For 12 crystals that contain ruthenium, the mean nearest-neighbour distance and density given here were computed at the r2SCAN level using VASP 6.6.1.

\begin{tabular}{lrrr}
\hline
crystal & structure & mean nearest-neighbour distance (Å) & density (g/cm³) \\
\hline
TaRuO4 & Pmmm & 1.979 & 8.512 \\
Co3NiRuSi10 & Cm & 2.304 & 5.246 \\
Co2PtRu2Si10 & R3m & 2.348 & 6.261 \\
LaRu4P12 & Im-3 & 2.353 & 5.763 \\
AlCoCuRu & P4mm & 2.488 & 8.479 \\
Ir3RuSi3Ge & R3 & 2.500 & 12.841 \\
RuSbAs & Pmn2\_1 & 2.528 & 8.610 \\
AlCuRu2 & Heusler & 2.565 & 9.348 \\
TaRuAs & half-Heusler & 2.572 & 11.312 \\
Ru2SiAs & Heusler & 2.593 & 9.442 \\
Ru9Mo & P-6m2 & 2.650 & 12.138 \\
Ti2NbRu3 & P4/mmm & 2.669 & 9.151 \\
\hline
\end{tabular}

The density is highest for Ir3RuSi3Ge and lowest for Co3NiRuSi10, with values of 12.841 g/cm³ and 5.246 g/cm³ respectively. There is a general tendency for the mean nearest-neighbour distance to increase along with the density, with some departures from it. The trend does not hold for Ir3RuSi3Ge and Ti2NbRu3. Although the density of Ir3RuSi3Ge is higher (12.841 g/cm³ compared with 9.151 g/cm³), its mean nearest-neighbour distance of 2.500 Å is smaller than the 2.669 Å of Ti2NbRu3. For TaRuO4 the density is 8.512 g/cm³ and the mean nearest-neighbour distance 1.979 Å. For RuSbAs the values are 8.610 g/cm³ and 2.528 Å, so only the mean nearest-neighbour distance differs appreciably. Averaged over the 3 crystals that contain cobalt, the density is 6.662 g/cm³. The remaining crystals average 9.680 g/cm³.